Calculated with r2SCAN in VASP: elastic constant C33, elastic constant C44 and effective hole mass of 11 crystals of three elements.

```
crystal	structure	C33 (GPa)	C44 (GPa)	hole mass (mₑ)
KNbS3	R3m	72	2	0.664
K4CdP2	R-3m	44	6	2.366
KSnP	P6_3mc	49	18	0.453
MgCd2Te3	I-4m2	50	20	0.295
CdHgS2	P-4m2	70	24	0.192
AlInP2	P3m1	165	34	0.336
MgZrN2	P3m1	357	38	0.577
Ga2InP3	P3m1	174	42	0.234
AlCuSe2	I-42d	101	43	0.489
AlGa2N3	P3m1	427	100	0.486
HfGeO4	P-42_1m	508	127	1.892
```

Mostly, the elastic constant C33 is higher in crystals whose elastic constant C44 is higher. KSnP and KNbS3 go against this. KSnP has the higher elastic constant C44 (18 GPa against 2 GPa), yet its elastic constant C33 is lower: 49 GPa against 72 GPa. The same break shows for AlCuSe2 against MgZrN2. With the higher elastic constant C44, 43 GPa against 38 GPa, AlCuSe2 still has an elastic constant C33 that is lower, 101 GPa against 357 GPa. Split the table into the 3 crystals that contain potassium and the rest. The mean elastic constant C44 is 9 GPa in the first group and 54 GPa in the second. 127 GPa for HfGeO4 is the highest elastic constant C44 listed. The lowest is 2 GPa, for KNbS3.